**Volume per atom and elastic constant C11 of crystals of two elements**

For 7 crystals of two elements, volume per atom and elastic constant C11 were calculated with PET-MAD-S 1.6 in UPET 0.3.1, and the table gives the results.

```json
[
  {"crystal": "NbGa2 (P6/mmm)", "volume per atom (Å³)": 15.8, "C11 (GPa)": 124.53},
  {"crystal": "SrBi3 (Cu3Au type)", "volume per atom (Å³)": 32.1, "C11 (GPa)": 51.17},
  {"crystal": "TiCu (R-3m)", "volume per atom (Å³)": 14.1, "C11 (GPa)": 174.22},
  {"crystal": "MgIn (R-3m)", "volume per atom (Å³)": 22.7, "C11 (GPa)": 59.68},
  {"crystal": "LuB6 (Pm-3m)", "volume per atom (Å³)": 9.5, "C11 (GPa)": 433.46},
  {"crystal": "AlPd (CsCl type)", "volume per atom (Å³)": 14.2, "C11 (GPa)": 181.20},
  {"crystal": "Mg2Sb (antifluorite)", "volume per atom (Å³)": 26.8, "C11 (GPa)": 42.93}
]
```

Crystals with a higher elastic constant C11 mostly have a smaller volume per atom. The tendency fails for SrBi3 and Mg2Sb: elastic constant C11 51.17 GPa against 42.93 GPa, volume per atom 32.1 Å³ against 26.8 Å³. The crystal with the higher elastic constant C11, SrBi3, has the larger volume per atom.